# Calculated minimum optical phonon frequency and volume per atom of crystals that contain germanium

Calculations with PET-OMAD-S in UPET 0.3.1 provided the minimum optical phonon frequency and volume per atom of 10 crystals that contain germanium, which are listed in the table below.

```
crystal,min. optical phonon at Γ (cm⁻¹),volume per atom (Å³)
Si6GeSn (R3m),76,21.9
Ge7Sn3C2 (Cm),35,21.2
Si3Ge (P-6m2),59,20.6
HfTiGe2 (Pmma),45,17.0
ZrSi2Ge2C (P3m1),-33,16.2
Ta3Si2Ge4 (C222),102,15.3
W4Si3Ge5 (Imm2),131,14.3
La3Ge2N3O4 (I-4m2),67,12.6
MgAl4GeN6 (Cm),200,10.9
GeO2 (Pbcn),189,9.2
```

Of all entries, Si6GeSn shows the largest volume per atom and GeO2 the smallest, with values of 21.9 Å³ and 9.2 Å³. In general, a larger volume per atom goes with a lower minimum optical phonon frequency, although the trend is not strict. The trend does not hold for Si6GeSn and ZrSi2Ge2C. Although the volume per atom of Si6GeSn is larger, at 21.9 Å³ compared with 16.2 Å³, its minimum optical phonon frequency is higher: 76 cm⁻¹ against -33 cm⁻¹. Where the table shows a negative phonon frequency, the mode is imaginary. This implies that the structure is not a stable one as it stands.